# The change in volume per atom, distance to the site's neighbours and substitution energy of palladium-doped crystals that contain platinum

For each of 10 palladium-doped crystals that contain platinum, the table gives the change in volume per atom, distance to the site's neighbours and substitution energy as calculated with MACE-MPA-0 in MACE.

```
crystal   crystal structure                                                             defect  change in volume (%)  mean distance to neighbours (Å)  substitution energy (eV)
Ag3Pt            Cu3Au type                                         Pd-doped, cell of 32 atoms                   0.0                            2.900                      −0.2
Pt2Si                  P31m                                         Pd-doped, cell of 27 atoms                  −0.3                            2.828                      −0.3
Pt                      fcc                                         Pd-doped, cell of 27 atoms                  −0.2                            2.806                      −0.1
Al2NiPt              I4/mmm                                         Pd-doped, cell of 32 atoms                  −0.2                            2.779                       0.4
ZnPtSn2               P-3m1                                         Pd-doped, cell of 36 atoms                  −0.1                            2.728                       0.3
Al6NiPt3               P3m1                                         Pd-doped, cell of 30 atoms                  −0.1                            2.712                       0.6
NiPtSi                 Imm2  Pd-doped, +3% biaxial strain in the (110) plane, cell of 24 atoms                   1.1                            2.677                      −0.2
Cu3Pt            Cu3Au type                                         Pd-doped, cell of 32 atoms                   0.9                            2.676                       0.1
Fe6NiPt               Fm-3m                                         Pd-doped, cell of 32 atoms                   1.2                            2.664                      −0.1
NiPtSi2              Pmc2_1                                         Pd-doped, cell of 32 atoms                   1.3                            2.619                       0.0
```

There is a general tendency for a larger change in volume per atom to be accompanied by a smaller distance to the site's neighbours. The tendency does not hold for Pd-doped Ag3Pt and Pd-doped Al2NiPt. Here the crystal with the larger change in volume per atom, Pd-doped Ag3Pt (0.0 % against −0.2 %), has the larger distance to the site's neighbours (2.900 Å against 2.779 Å). Taking the 5 crystals that contain nickel separately gives a mean change in volume per atom of 0.7 %, while the remaining crystals average 0.1 %. At 1.3 %, the change in volume per atom of Pd-doped NiPtSi2 is the largest in the table. The change in volume per atom of Pd-doped Pt2Si, at −0.3 %, is the smallest.

All defects are taken to be neutral, with energies referred to exchange of atoms with the pure elements.